**Calculated longitudinal speed of sound and elastic constant C11 of crystals that contain fluorine**

For 11 crystals that contain fluorine, the table gives longitudinal speed of sound and elastic constant C11. The values come from SevenNet-0 calculations run in SevenNet 0.13.0.

```
crystal    structure  longitudinal speed of sound (km/s)  C11 (GPa)
Cs2SiF6        Fm-3m                               2.293         18
Rb2SiF6        Fm-3m                               2.934         28
CsNaBeF4        P6_3                               3.405         32
Li4NiF7        F-43m                               4.988         53
ThRb2F6        P-62m                               3.491         62
Cs2ScInF6      Fm-3m                               3.468         66
ThNa2F6        P-62m                               3.820         67
BePdF6           R-3                               4.592         85
SrEuNF           R3m                               4.088        112
Ca3PbF8        Pm-3m                               5.066        132
Sc2ZnN2F2      F-43m                               6.117        135
```

Crystals with a higher elastic constant C11 mostly have a higher longitudinal speed of sound as well. ThNa2F6 and Li4NiF7 go against this: ThNa2F6 has the higher elastic constant C11 of the two (67 GPa against 53 GPa), yet its longitudinal speed of sound is lower, 3.820 km/s against 4.988 km/s. Longitudinal speed of sound ranges from 2.293 km/s for Cs2SiF6 up to 6.117 km/s for Sc2ZnN2F2. Averaged over the 3 crystals that contain caesium, the longitudinal speed of sound is 3.055 km/s. The remaining crystals average 4.387 km/s.

These results say nothing about whether every crystal here can be made. Some are known only on paper.